For 15 films with (110) faces that contain phosphorus, minimum direct gap, electron affinity and ionisation energy as calculated with HSE06@PBE using GPAW. Crystal structures relaxed with PBE before these calculations.

```
crystal           crystal structure                     film  minimum direct gap (eV)  electron affinity (eV)  ionisation energy (eV)
Ba3ZnP2S(110)                P4/mmm                   16.5 Å                      1.0                    2.77                   3.812
Li5Zn7In2P7(110)                  –  14 Å, In at the surface                      1.4                    2.86                   4.240
Ga3SbP2(110)                      –  12 Å, Sb at the surface                      1.2                    3.63                   4.427
In2SbP(110)                       –   8 Å, Sb at the surface                      1.2                    3.41                   4.598
LiZnP(110)                        –  14 Å, Li at the surface                      2.1                    2.78                   4.655
Ga2SbP(110)                       –    9 Å, P at the surface                      0.9                    4.39                   5.152
In2AsP(110)                       –   8 Å, As at the surface                      1.6                    3.66                   5.306
In3AsP2(110)                      –  13 Å, As at the surface                      1.5                    3.87                   5.327
B3AsP2(110)                       –  10 Å, As at the surface                      2.5                    4.35                   5.634
GaP(110)                zinc blende                   11.7 Å                      2.5                    3.90                   5.764
ZnGeP2(110)                   I-42d                    7.8 Å                      1.8                    4.42                   5.789
Ga2AsP(110)                  Pmc2_1                    3.4 Å                      2.8                    3.17                   5.889
BP(110)                 zinc blende                   20.9 Å                      2.3                    4.73                   5.894
MgGeP2(110)                   I-42d                    4.1 Å                      2.1                    4.03                   6.085
AgPS3(110)                     C2/m                    5.7 Å                      2.8                    3.75                   6.498
```

Of all entries, AgPS3(110) has the highest ionisation energy and Ba3ZnP2S(110) the lowest ionisation energy, with 6.498 eV and 3.812 eV. Where minimum direct gap is larger, ionisation energy is mostly higher as well.

Against the trend, Li5Zn7In2P7(110) has a larger minimum direct gap than Ga2SbP(110), 1.4 eV against 0.9 eV, while its ionisation energy of 4.240 eV is lower than the 5.152 eV of Ga2SbP(110). LiZnP(110) and In3AsP2(110) are a further exception: LiZnP(110) has the larger minimum direct gap (2.1 eV against 1.5 eV), yet its ionisation energy is lower (4.655 eV against 5.327 eV). Crystals that contain zinc (4 of them) average 4.624 eV in ionisation energy, against 5.507 eV for the others.